**Calculated band gaps of crystals with the rock-salt structure**

For 8 crystals with the rock-salt structure, the band gaps were calculated with r2SCAN+D4, using VASP, and the results are collected in the following table. The crystal structures had been relaxed beforehand with r2SCAN. It should be kept in mind that the mean atomic mass is determined by the formula, not by the calculations.

```
crystal  band gap (eV)  mean atomic mass (u)
MgO                5.7                 20.15
RbBr               4.9                 82.69
CsI                4.5                129.91
YbTe               1.7                150.32
CdS                0.7                 72.23
InN                0.4                 64.41
CdTe               0.0                120.00
SiC                0.0                 20.05
```

No clear relation between the band gap and the mean atomic mass is evident in this table.